Using the unnamed code with PBEsol, we computed mean nearest-neighbour distance and surface energy for 18 films with (110) faces. The values follow.

\begin{tabular}{lrrrr}
\hline
crystal & crystal structure & film & mean nearest-neighbour distance (Å) & surface energy (J/m²) \\
\hline
Ru(110) & fcc & 16.0 Å & 2.60 & 3.183 \\
CuPd(110) & CsCl type & 6.3 Å & 2.55 & 1.779 \\
Ta5As4(110) & I4/m & 6.9 Å & 2.62 & 1.154 \\
Ag2O3(110) & Fdd2 & 16.2 Å & 1.98 & 1.458 \\
AlCo(110) & CsCl type & 4.0 Å & 2.45 & 2.545 \\
NiWO4(110) & P2/c & 10.6 Å & 1.87 & 0.840 \\
ZrTi2N3(110) & I4/mmm & 8.7 Å & 2.05 & 1.452 \\
Al4CuAu(110) & Cmme & 11.0 Å & 2.52 & 1.044 \\
Li7Sn2(110) & Cmmm & 11.9 Å & 2.67 & 1.087 \\
In2Ir(110) & antifluorite & 8.9 Å & 2.69 & 1.107 \\
PdPt2(110) & I4/mmm & 9.8 Å & 2.72 & 2.147 \\
Li2CdAg(110) & F-43m & 11.4 Å & 2.73 & 0.817 \\
CoNiPd2(110) & Pmm2 & 8.5 Å & 2.47 & 1.851 \\
PdSe2(110) & Pa-3 & 4.5 Å & 2.38 & 0.498 \\
LaInCu2(110) & Heusler & 9.6 Å & 2.77 & 1.092 \\
Ca3CdO4(110) & P4/mmm & 7.1 Å & 2.33 & 0.706 \\
AlCoCu(110) & I4mm & 10.0 Å & 2.40 & 2.047 \\
CsCl(110) & CsCl type & 14.4 Å & 3.48 & 0.168 \\
\hline
\end{tabular}

Sorting by the surface energy gives no clear trend in the mean nearest-neighbour distance. Values of mean nearest-neighbour distance run from 1.87 Å (NiWO4(110)) up to 3.48 Å (CsCl(110)).